Calculated density, formation energy and density of states near the Fermi level of crystals that contain aluminium

Using SCAN+rVV10 in VASP 6.6.1, we calculated the density, formation energy and density of states near the Fermi level of 9 crystals that contain aluminium, and the results are collected in the table below.

```
crystal      structure  density (g/cm³)  formation energy (eV/atom)  DOS within 0.2 eV of the Fermi level (states/eV per atom)
NbAl5Ir2        I4/mmm              8.7                       -0.81                                                       0.08
NbAl5Pt2        I4/mmm              8.5                       -0.80                                                       0.38
Al2Ir     antifluorite              8.3                       -0.89                                                       0.39
Al2Pt     antifluorite              8.2                       -1.16                                                       0.37
AlPbP             P3m1              5.8                       -0.26                                                       0.42
NbAl5Ni2        I4/mmm              5.3                       -0.61                                                       0.26
Al2Co     antifluorite              4.3                       -0.27                                                       0.58
Al5Ag           P4/mmm              4.2                       -0.03                                                       0.35
AlBPN           Pmc2_1              3.2                       -0.46                                                       0.18
```

A higher density tends to go with a lower formation energy in this table. One pair that breaks the pattern is NbAl5Ir2 and Al2Pt. Although NbAl5Ir2 has a higher density (8.7 g/cm³, compared with 8.2 g/cm³ for Al2Pt), its formation energy is higher (-0.81 eV/atom, compared with -1.16 eV/atom). No crystal in the table has a density above that of NbAl5Ir2, which comes to 8.7 g/cm³, and none falls below that of AlBPN, at 3.2 g/cm³.